For 9 crystals of space group I4/mmm we calculated the Fermi velocities with r2SCAN in VASP, and the table collects the results. The geometry of each crystal comes from an earlier relaxation with PBEsol. We didn't compute the mean atomic mass. It is set by the formula of each crystal.

| crystal | mean atomic mass (u) | mean Fermi velocity (×10⁵ m/s) |
|---|---|---|
| VAl3 | 33 | 2.03 |
| InNi3 | 73 | 2.44 |
| VRh2Sn | 94 | 2.87 |
| TiAl3 | 32 | 4.96 |
| WAs2 | 111 | 5.85 |
| AgPb3 | 182 | 10.60 |
| GaHg3 | 168 | 12.21 |
| InHg3 | 179 | 12.48 |
| AlHg3 | 157 | 12.91 |

The Fermi velocity spans from 2.03 ×10⁵ m/s for VAl3 up to 12.91 ×10⁵ m/s for AlHg3. Roughly speaking, the crystals that have the higher Fermi velocity are also the ones with the higher mean atomic mass, though there are exceptions. Not every pair fits. For AlHg3 the Fermi velocity is 12.91 ×10⁵ m/s and for AgPb3 it is 10.60 ×10⁵ m/s, so AlHg3 is ahead there. Its mean atomic mass, however, is lower: 157 u for AlHg3, 182 u for AgPb3. Going down a group doesn't give a clean trend this time: AlHg3 12.91 ×10⁵ m/s, GaHg3 12.21 ×10⁵ m/s, InHg3 12.48 ×10⁵ m/s. The Fermi velocity goes up at some steps and down at others. A quick split helps here: the 3 crystals that contain mercury come to 12.53 ×10⁵ m/s in mean Fermi velocity, the others to 4.79 ×10⁵ m/s.